## Calculated density and formation energy of crystals that contain arsenic

For 11 crystals that contain arsenic, I calculated the density and formation energy with PBEsol in GPAW 26.7.0. The results are in the table below.

| crystal | structure | density (g/cm³) | formation energy (eV/atom) |
|---|---|---|---|
| Co2AsI | P-6m2 | 8.25 | 0.0932 |
| BiAs | C2/m | 8.66 | 0.0607 |
| SnAs | rock salt | 6.92 | −0.0958 |
| InAs | wurtzite | 5.61 | −0.1972 |
| Mg4CuAs3 | P-6m2 | 3.80 | −0.2225 |
| AlGa3SbAs3 | Amm2 | 4.94 | −0.2490 |
| AlInAs2 | P-4m2 | 4.78 | −0.3088 |
| MoAs2 | C2/m | 8.20 | −0.3151 |
| KCdAs | P4/nmm | 4.70 | −0.4161 |
| Na3AsSe2S2 | P2_1 | 3.32 | −0.7266 |
| Ca3AsCl3 | Pm-3m | 2.72 | −2.0548 |

In the table, Co2AsI has the highest formation energy and Ca3AsCl3 the lowest formation energy, with values of 0.0932 eV/atom and −2.0548 eV/atom respectively. Crystals with a higher density tend, on the whole, to have a higher formation energy as well. An exception can be seen in MoAs2, whose density (8.20 g/cm³) is higher than that of Mg4CuAs3 (3.80 g/cm³), while its formation energy (−0.3151 eV/atom) is lower than that of Mg4CuAs3 (−0.2225 eV/atom).